The table lists density, band gap and mean nearest-neighbour distance for 13 crystals of three elements, calculated with PW91 in ABINIT. Mean atomic mass is taken from the formula alone.

```
crystal      structure  density (g/cm³)  band gap (eV)  mean atomic mass (u)  mean nearest-neighbour distance (Å)
NaLi3H4          Pm-3m            1.000            3.5                   6.0                               2.1491
NaLiH2          P4/mmm            1.152            3.8                   8.0                               2.2519
Na3LiH4          Pm-3m            1.281            3.6                  10.0                               2.3487
Li3AgCl4         Pm-3m            2.931            1.7                  33.8                               2.6757
KCuCl2          P4/mmm            2.946            0.2                  43.4                               2.8803
NaCuCl2         P4/mmm            3.348            0.3                  39.4                               2.6829
Si4GeC3         P6_3mc            3.585            0.0                  27.6                               1.9812
Zn2TeSe          P-4m2            5.306            0.8                  84.3                               2.5492
Cd3Te2S          I-4m2            5.324            0.5                 104.1                               2.7316
ZnCdTe2            R3m            5.494            0.6                 108.2                               2.7238
TiMoSi2          P-6m2            5.513            0.0                  50.0                               2.5840
MgCuSn    half-Heusler            5.648            0.0                  68.9                               2.7019
LuAuSn    half-Heusler           11.056            0.0                 163.5                               2.8818
```

For the 3 crystals that contain hydrogen, mean band gap is 3.6 eV. For all others it is 0.4 eV. On the whole, band gap runs against density: the higher the density, the smaller the band gap, with exceptions. Zn2TeSe and KCuCl2 go against this: Zn2TeSe has the higher density (5.306 g/cm³ against 2.946 g/cm³) but the larger band gap (0.8 eV against 0.2 eV).